**On the mean nearest-neighbour distance and Debye temperature of crystals of space group P3m1**

For 9 crystals of space group P3m1, the mean nearest-neighbour distance and Debye temperature were computed with UPET 0.3.1 using PET-OMat-S. The values are collected in the table below.

\begin{tabular}{lrr}
\hline
crystal & mean nearest-neighbour distance (Å) & elastic Debye temperature (K) \\
\hline
Al3NiCu & 2.439 & 554 \\
ZrSiC2 & 2.001 & 507 \\
TaW3CN3 & 2.183 & 492 \\
AlGaInP3 & 2.425 & 382 \\
Ta3VN2 & 2.133 & 361 \\
CuAgRu & 2.649 & 329 \\
NiCuSbAs & 2.495 & 251 \\
NiPdBiSb & 2.672 & 203 \\
Cs3SbAsCl9 & 2.802 & 133 \\
\hline
\end{tabular}

A larger mean nearest-neighbour distance generally goes along with a lower Debye temperature in this table. The tendency is not without exceptions. Thus Al3NiCu has a larger mean nearest-neighbour distance than Ta3VN2 (2.439 Å against 2.133 Å), yet its Debye temperature is higher: 554 K compared with 361 K. Splitting the table, one finds a mean Debye temperature of 196 K among the 3 crystals that contain antimony and of 438 K among the others.